## Density and volume per atom: results for crystals of space group P6/mmm that contain iridium

For 8 crystals of space group P6/mmm that contain iridium, density and volume per atom were calculated with PBEsol using VASP. The results are listed below.

| crystal | density (g/cm³) | volume per atom (Å³) |
|---|---|---|
| BaHfIr6Si4 | 13.43 | 16.3 |
| YIr5 | 17.11 | 17.0 |
| LaIr3SiGe | 13.29 | 17.0 |
| MgGa6Ir6 | 13.04 | 15.6 |
| BaNbIr6Si4 | 12.78 | 16.2 |
| BaScIr6Si4 | 12.19 | 16.4 |
| BaZrIr6Si4 | 12.64 | 16.4 |
| BaTiIr6Si4 | 12.34 | 16.3 |

Across these crystals, volume per atom and density vary without a clear connection. To obtain the density in g/cm³, divide the mean atomic mass in u by the volume per atom in Å³ and multiply by 1.6605. Down the group, volume per atom does not change in one direction: BaTiIr6Si4 16.3 Å³, BaZrIr6Si4 16.4 Å³, BaHfIr6Si4 16.3 Å³. Some of these crystals exist only on paper. Calculations of this kind cannot show whether all of them can be made.